Minimum direct gaps of crystals that contain germanium: calculated values

Calculations with LAK in VASP 6.6.1 gave the minimum direct gaps shown below for 7 crystals that contain germanium. Structural relaxation was done separately, with HSE06, prior to these calculations. Mean atomic mass is derived from the formula, not from the calculations.

```
crystal           mean atomic mass (u)  minimum direct gap (eV)
ZrGeO4 (I4_1/a)                     38                     4.98
SiGe6O8 (F-43m)                     39                     3.06
BaGeF6 (R-3m)                       40                     7.09
Cd4SiGeO8 (P2/m)                    48                     1.67
ZnGeP2 (I-42d)                      50                     2.04
ZnGeAs2 (I-42d)                     72                     0.96
ZnGeSb2 (I-42d)                     95                     0.34
```

Most crystals with a higher mean atomic mass show a smaller minimum direct gap. One exception is BaGeF6 against ZrGeO4: BaGeF6 has the higher mean atomic mass (40 u against 38 u), yet its minimum direct gap is larger (7.09 eV against 4.98 eV).